This table holds calculated elastic constant C12, volume per atom and formation energy for 11 crystals of three elements. The method was PET-OMat-S, and the program UPET 0.3.1.

| crystal | structure | C12 (GPa) | volume per atom (Å³) | formation energy (eV/atom) |
|---|---|---|---|---|
| Eu2AlHg | Heusler | 27 | 28.6 | −0.3916 |
| Ge5Se4S | R-3m | 25 | 22.2 | −0.2014 |
| Ta6PdPt | P4/mmm | 158 | 17.4 | −0.1987 |
| Ti3NbMo4 | P4/mmm | 188 | 16.1 | −0.0497 |
| Al6CuIr | P-6m2 | 145 | 15.7 | −0.3020 |
| AgRhIr2 | P3m1 | 148 | 15.1 | 0.1480 |
| MgSnN2 | P3m1 | 81 | 14.5 | −0.2970 |
| VCo2Si6 | P-3m1 | 125 | 13.7 | −0.3162 |
| CoCu3N | R3m | 148 | 11.6 | 0.4116 |
| FeCoNi2 | F-43m | 193 | 11.1 | 0.0286 |
| ZrAlN2 | P-3m1 | 99 | 10.7 | −1.1930 |

The highest elastic constant C12 in the table is that of FeCoNi2, at 193 GPa, and the lowest is that of Ge5Se4S, at 25 GPa. In general, the elastic constant C12 is higher where the formation energy is higher. Against the tendency, Ge5Se4S shows a higher formation energy than VCo2Si6 (−0.2014 eV/atom against −0.3162 eV/atom) together with a lower elastic constant C12 (25 GPa against 125 GPa). A nearly equal formation energy (−0.2014 eV/atom for Ge5Se4S, −0.1987 eV/atom for Ta6PdPt) does not bring an equal elastic constant C12 here: the values are 25 GPa and 158 GPa.